We calculated the formation energy and band gap on the k-point mesh of 14 crystals of space group P2_1/c with PBE+U, using VASP 6.6.1. The results are shown in the table below. Gaps under 0.1 eV are given as zero.

| crystal | formation energy (eV/atom) | gap on the k-point mesh (eV) |
|---|---|---|
| Co3Sn2O8 | -1.55 | 0.00 |
| EuNiGe | -0.55 | 0.00 |
| Eu2Mo3Si4 | -0.34 | 0.00 |
| Rb2K2Mn2O5 | -1.72 | 0.13 |
| NiAgF4 | -1.87 | 0.13 |
| V2Ni2AgO8 | -1.70 | 0.17 |
| NiCuAsO4 | -1.29 | 0.67 |
| Mg2VMnF10 | -3.34 | 0.72 |
| Mn2FeSbO6 | -1.91 | 1.42 |
| MnIn2FeO6 | -1.87 | 1.51 |
| Li3TiV3O8 | -2.68 | 1.55 |
| TiMnCo2F10 | -2.94 | 1.64 |
| Rb2MnFeF8 | -2.90 | 2.13 |
| Ba4Fe2O7 | -2.55 | 2.26 |

There is a tendency in the table: where the formation energy is higher, the band gap on the k-point mesh is usually smaller. It is a tendency, not a strict law, so some crystals may not follow it. We can see an exception when we compare Ba4Fe2O7 with Mg2VMnF10. Ba4Fe2O7 has the higher formation energy (-2.55 eV/atom against -3.34 eV/atom), and yet its band gap on the k-point mesh of 2.26 eV is larger than the 0.72 eV of Mg2VMnF10. We can split the table into two groups. The 4 crystals that contain fluorine have an average formation energy of -2.76 eV/atom, and the other crystals average -1.62 eV/atom.